Net spin moment per atom and work function for a set of films that contain iron

So far, 11 films that contain iron have been calculated with PBEsol in VASP 6.6.1, and their net spin moment per atom and work function are listed in the table.

```
crystal           crystal structure                     film  net moment per atom (μB)  work function (eV)
Fe3Pt(111)               Cu3Au type                    4.2 Å                       2.2                 4.9
FeCo(010)                      Cmme                    5.9 Å                       2.2                 5.0
Fe2CoRh(110)                 P4/mmm                    4.1 Å                       2.2                 4.9
Fe2Co3Ni(110)                  Pmm2                    8.1 Å                       1.8                 5.1
Fe2Co4Ni(100)                     –  10 Å, Co at the surface                       1.8                 4.6
Ti2Fe3Co5(110)                    –  10 Å, Ti at the surface                       1.3                 4.3
FeSn(10-10)                  P6/mmm                   12.0 Å                       1.0                 4.4
FeSn2(101)                   I4/mcm                    6.1 Å                       0.6                 4.2
Fe2Ni2AsP(11-20)               R-3m                    7.4 Å                       0.5                 4.7
VFeMoB4(001)                      –   12 Å, V at the surface                       0.3                 3.8
CeFeSi(100)                  P4/nmm                    8.0 Å                       0.0                 3.3
```

Where the net spin moment per atom is larger, the work function is usually larger too. Against this trend, Ti2Fe3Co5(110) has a larger net spin moment per atom than Fe2Ni2AsP(11-20) (1.3 μB and 0.5 μB), but its work function of 4.3 eV is smaller than the 4.7 eV of Fe2Ni2AsP(11-20).